Here you find 12 crystals that contain nitrogen with their estimated Vickers hardness and longitudinal speed of sound, all calculated with CHGNet 0.3.0 using the chgnet package.

```
crystal,structure,estimated Vickers hardness (GPa),longitudinal speed of sound (km/s)
AlIn3N4,R3m,3,4.9
GaIn3N4,R3m,4,4.7
InN,wurtzite,4,4.5
GaInN2,P3m1,6,5.3
GaInN2,Pmn2_1,7,5.5
InAlN2,Pmn2_1,8,6.4
InAlN2,P3m1,9,6.7
GaN,wurtzite,10,7.3
AlN,wurtzite,11,9.8
Si3N4,P6_3/m,14,10.0
Si3N4,I-43d,19,10.7
Si3N4,Fd-3m,22,10.5
```

The longitudinal speed of sound ranges from 4.5 km/s for InN up to 10.7 km/s for Si3N4 (I-43d). As a rule, where the estimated Vickers hardness is higher, the longitudinal speed of sound is higher too.

There are exceptions, such as InN and AlIn3N4: InN has the higher estimated Vickers hardness (4 GPa against 3 GPa), yet its longitudinal speed of sound is lower (4.5 km/s against 4.9 km/s). Along AlN 9.8 km/s, GaN 7.3 km/s, InN 4.5 km/s only one element is replaced, each time by the next one down the same group, and the longitudinal speed of sound goes down every time. Among the 3 crystals that contain silicon, the longitudinal speed of sound averages 10.4 km/s. The remaining crystals average 6.1 km/s.